Calculated values of the mean nearest-neighbour distance and surface energy are reported here for 14 films that contain tungsten. All calculations were carried out in UPET at the PET-MAD-S 1.6 level.

```
crystal          crystal structure    film  mean nearest-neighbour distance (Å)  surface energy (J/m²)
WC(11-20)                  WC type   4.4 Å                                2.086                    4.1
ReW4(100)                     C2/m   6.5 Å                                2.585                    3.9
WMo3C4(100)                   Imm2   7.2 Å                                2.103                    3.6
WB(001)                       Cmcm   6.2 Å                                2.041                    3.5
TaW2(10-10)              CdI2 type  11.8 Å                                2.646                    3.5
NbWCN(11-20)                  P3m1   7.4 Å                                2.114                    3.3
Ta2VW3(010)                   Cmmm   9.0 Å                                2.691                    3.0
Zr3Ru2WSi3(010)               Amm2  17.7 Å                                2.569                    2.6
WMoSi4(100)                   C2/m  12.1 Å                                2.555                    2.4
VWMoSi6(100)                  Fmm2   9.0 Å                                2.520                    2.3
AlCoW(0001)                 P3_112   8.5 Å                                2.500                    2.0
RuWO4(100)                    Cmmm  13.6 Å                                1.908                    1.5
WP2(010)                    Cmc2_1   5.6 Å                                2.302                    1.2
NbWC2(110)                  P4/mmm   6.6 Å                                2.136                    1.0
```

No clear relation between the surface energy and the mean nearest-neighbour distance is seen in this table. The smallest mean nearest-neighbour distance was calculated for RuWO4(100) and the largest for Ta2VW3(010), with values of 1.908 Å and 2.691 Å respectively.